Table entries give the bulk modulus, basal-plane thermal expansion coefficient at 300 K, density and transverse speed of sound for 7 crystals that contain gallium. These values come from PET-OMAD-S calculations carried out in UPET.

```
crystal   structure  bulk modulus (GPa)  basal-plane thermal expansion coefficient at 300 K (×10⁻⁶/K)  density (g/cm³)  transverse speed of sound (km/s)
GaAlN2       P4/mmm              228.94                                                           9.0            5.831                              5.42
Sc3GaN4      I4/mmm              200.19                                                          14.7            5.021                              5.40
ScGaInN3       P3m1              194.01                                                          11.9            6.807                              3.71
GaAuO2     P6_3/mmc              166.64                                                           9.4           10.378                              2.43
GaInP2          R3m               70.08                                                           3.4            4.498                              2.75
AlGa2Sb3       P3m1               48.35                                                           6.5            5.127                              2.31
GaInF6          R-3               24.43                                                          39.1            4.632                              2.48
```

The basal-plane thermal expansion coefficient at 300 K ranges from 3.4 ×10⁻⁶/K for GaInP2 to 39.1 ×10⁻⁶/K for GaInF6. In this table, the transverse speed of sound and the basal-plane thermal expansion coefficient at 300 K show no clear relation.